**Notes on maximum atomic spin moment, volume per atom and density in crystals of space group P4/mmm**

The table lists maximum atomic spin moment, volume per atom and density for 10 crystals of space group P4/mmm, all calculated with r2SCAN in VASP.

```
crystal    max. spin moment of an atom (μB)  volume per atom (Å³)  density (g/cm³)
Mn2CoNi                               3.476                11.996             7.87
TiAlCo2                               0.871                12.273             6.52
SrLaFe2O5                             3.837                13.050             5.91
Mn2CoPt                               3.653                13.335            11.33
BaSrCo2O6                             2.312                11.496             6.34
Fe4Co5Ni                              2.996                11.251             8.51
Mn2CoPd                               3.729                13.413             8.52
La2AlRuO6                             0.731                11.609             7.18
Ga2CoIr                               0.986                13.022            12.45
SrMn3O4                               3.873                13.697             4.80
```

On the whole, crystals with a larger volume per atom also have a larger maximum atomic spin moment, though not without exception. Against the trend, TiAlCo2 has a maximum atomic spin moment of 0.871 μB, smaller than the 2.996 μB of Fe4Co5Ni, even though its volume per atom of 12.273 Å³ is larger than the 11.251 Å³ of Fe4Co5Ni. The same happens with Ga2CoIr against Mn2CoNi. Ga2CoIr shows the larger volume per atom, 13.022 Å³ to 11.996 Å³, while its maximum atomic spin moment of 0.986 μB is smaller than the 3.476 μB of Mn2CoNi. In the series Mn2CoNi 3.476 μB, Mn2CoPd 3.729 μB, Mn2CoPt 3.653 μB, where a single element is exchanged down its group, the maximum atomic spin moment does not move consistently either way.